## Crystals with the antifluorite structure: computed band gap, density and volume per atom

Listed below are the band gap, density and volume per atom of 9 crystals with the antifluorite structure. The values were calculated with SIESTA 5.4.2 at the optB88-vdW level. The mean atomic mass column is determined by the formula of each crystal, not by the calculations.

| crystal | band gap (eV) | mean atomic mass (u) | density (g/cm³) | volume per atom (Å³) |
|---|---|---|---|---|
| Rb2S | 1.897 | 67.7 | 2.9 | 38.6 |
| Na2Te | 2.167 | 57.9 | 3.0 | 32.2 |
| Mg2Sn | 0.000 | 55.8 | 3.5 | 26.3 |
| Li2Te | 3.088 | 47.2 | 3.3 | 23.5 |
| Mg2Ge | 0.437 | 40.4 | 3.0 | 22.1 |
| Mg2Si | 0.366 | 25.6 | 2.0 | 21.7 |
| Ti2Co | 0.000 | 51.6 | 5.3 | 16.1 |
| Li2S | 3.558 | 15.3 | 1.6 | 15.8 |
| V2Co | 0.000 | 53.6 | 6.3 | 14.2 |

As a general tendency, crystals whose band gap is larger have a lower density. One counterexample is found in Li2Te, whose band gap is larger than that of Mg2Si (3.088 eV against 0.366 eV) while its density is higher (3.3 g/cm³ against 2.0 g/cm³).